# Computed density, formation energy and minimum direct gap for crystals that contain bromine

I calculated the density, formation energy and minimum direct gap of 13 crystals that contain bromine with PBEsol, running VASP, and set out the values in the table below.

```
crystal	density (g/cm³)	formation energy (eV/atom)	minimum direct gap (eV)
K5Br2Cl3 (R-3m)	2.373	-1.927	4.514
K5Br2Cl3 (Immm)	2.368	-1.926	4.538
Na5Br2Cl3 (Immm)	2.689	-1.767	4.208
NaBr (rock salt)	3.302	-1.675	4.080
Cs3LiIBrCl2 (P4/mmm)	3.311	-1.672	3.435
CsRbAl2BrCl5 (Imm2)	3.111	-1.516	2.068
NaBrF6 (R-3)	3.336	-1.505	3.639
Ca4GeBr4 (P-43m)	2.955	-1.415	0.367
K2PdBr3Cl (Amm2)	3.427	-1.318	1.194
CsInBrCl (P4mm)	4.755	-1.310	2.747
CsHgBr3 (P6_3mc)	5.513	-1.139	1.581
TiZnBr6 (R-3)	4.863	-1.117	1.236
Na2IBrO6 (Cm)	2.757	-0.823	3.979
```

The minimum direct gap ranges from 0.367 eV for Ca4GeBr4 to 4.538 eV for K5Br2Cl3 (Immm). There is a tendency, though not a strict one, for the density to decrease as the minimum direct gap increases.

A counterexample: CsInBrCl (minimum direct gap 2.747 eV, density 4.755 g/cm³) and Ca4GeBr4 (minimum direct gap 0.367 eV, density 2.955 g/cm³). The minimum direct gap of CsInBrCl is larger, yet its density is higher. The mean minimum direct gap is 3.977 eV for the 4 crystals that contain sodium and 2.409 eV for all the others.